# Crystals that contain silicon: mean nearest-neighbour distance and effective electron mass

Here are mean nearest-neighbour distance and effective electron mass of 8 crystals that contain silicon. Every number comes from an r2SCAN calculation in VASP.

```
crystal	mean nearest-neighbour distance (Å)	electron mass (mₑ)
MgSiAs2 (I-42d)	2.4237	0.345
BeAg2SiS4 (P1)	2.1948	0.358
K8SiSn3O12 (Pm)	2.1486	0.462
Si3Ge5Sn2C10 (C2)	1.9644	0.349
Zr2SiSnO8 (Pmmm)	1.9609	0.557
HfTi2SiO8 (Pmmm)	1.9044	1.011
ZrSi4Sn3S2O14 (Pm)	1.7336	0.414
Si2GePbO8 (C2)	1.6723	0.817
```

The mean nearest-neighbour distance of MgSiAs2 is the largest in the set (2.4237 Å), and that of Si2GePbO8 is the smallest (1.6723 Å). Sorting by effective electron mass roughly reverses the order by mean nearest-neighbour distance, with a larger effective electron mass usually meaning a smaller mean nearest-neighbour distance. Zr2SiSnO8 and ZrSi4Sn3S2O14 do not fit the tendency. The effective electron mass of Zr2SiSnO8 is larger (0.557 mₑ against 0.414 mₑ), while its mean nearest-neighbour distance is larger (1.9609 Å against 1.7336 Å).